### Table of Debye temperature, longitudinal speed of sound and bulk modulus for crystals of two elements

The 17 crystals of two elements in the table come with their Debye temperature, longitudinal speed of sound and bulk modulus. These are PBEsol results from the unnamed code. The mean atomic mass is not a calculated result. It follows from the formula.

\begin{tabular}{lrrrr}
\hline
crystal & mean atomic mass (u) & elastic Debye temperature (K) & longitudinal speed of sound (km/s) & bulk modulus (GPa) \\
\hline
Si7C (Pm) & 26 & 648.8 & 8.7 & 105.24 \\
MoO3 (Cmcm) & 36 & 482.7 & 6.5 & 110.86 \\
Al6Ru (R-3) & 38 & 547.4 & 7.2 & 122.25 \\
Ti4Al3 (P6\_3/m) & 39 & 536.4 & 7.2 & 118.95 \\
Si7Sn (Pm) & 39 & 482.4 & 7.0 & 83.43 \\
MoN (P6\_3mc) & 55 & 772.8 & 8.5 & 366.95 \\
Fe3Co5 (I4/mmm) & 58 & 453.7 & 5.9 & 207.18 \\
AlCu8 (I4/mmm) & 59 & 380.1 & 5.3 & 160.88 \\
AlAg (R-3m) & 67 & 261.2 & 4.5 & 104.10 \\
YZn2 (cubic Laves) & 73 & 316.8 & 4.5 & 77.75 \\
SiSn (Pmm2) & 73 & 285.1 & 4.7 & 59.97 \\
NiAg (R-3m) & 83 & 341.2 & 4.9 & 161.79 \\
CoMo2 (I4/mcm) & 84 & 477.4 & 6.6 & 285.04 \\
MoAs (NiAs type) & 85 & 478.8 & 6.3 & 200.87 \\
NbMo (P2\_1/m) & 94 & 386.3 & 5.9 & 230.33 \\
GePb (wurtzite) & 140 & 170.6 & 3.0 & 42.10 \\
LaLu (WC type) & 157 & 152.4 & 2.6 & 34.59 \\
\hline
\end{tabular}

On the whole, the longitudinal speed of sound is higher in crystals whose Debye temperature is higher. MoO3 breaks the pattern when set beside Si7Sn. Its Debye temperature is higher (482.7 K against 482.4 K). Its longitudinal speed of sound, however, is lower (6.5 km/s against 7.0 km/s). Of all entries, MoN has the highest Debye temperature, 772.8 K. LaLu has the lowest one, 152.4 K.